Here we collect 12 films with (100) faces and their work function and density of states near the Fermi level. Every value was calculated with PBEsol, using VASP. These calculations start from structures that had already been relaxed with PBE.

| crystal | crystal structure | film | work function (eV) | DOS within 0.2 eV of the Fermi level (states/eV per atom) |
|---|---|---|---|---|
| RbRuMoAs2(100) | I-4m2 | 3.9 Å | 4.1 | 1.0 |
| Nb3B2(100) | P4/mbm | 6.2 Å | 3.9 | 0.9 |
| VAs(100) | Pnma | 11.7 Å | 4.8 | 0.8 |
| PdIrGe(100) | P4/nmm | 5.8 Å | 5.0 | 0.8 |
| YPt2Si2(100) | P4/nmm | 6.3 Å | 4.5 | 0.7 |
| Mn2Al5(100) | P4/mbm | 13.2 Å | 4.2 | 0.6 |
| NiSi(100) | Pnma | 7.8 Å | 4.9 | 0.6 |
| LaCu2Ge2(100) | I4/mmm | 8.5 Å | 4.0 | 0.5 |
| CoNiSiGe(100) | P2_1 | 13.7 Å | 4.8 | 0.5 |
| Al2NiPt(100) | Pmn2_1 | 8.3 Å | 4.8 | 0.5 |
| WO2(100) | rutile | 10.0 Å | 6.0 | 0.3 |
| TiWO4(100) | I-4m2 | 7.9 Å | 4.0 | 0.1 |

In terms of density of states near the Fermi level, TiWO4(100) sits at the low end with 0.1 states/eV per atom and RbRuMoAs2(100) at the high end with 1.0 states/eV per atom. There is no clear pattern linking the density of states near the Fermi level to the work function in this table.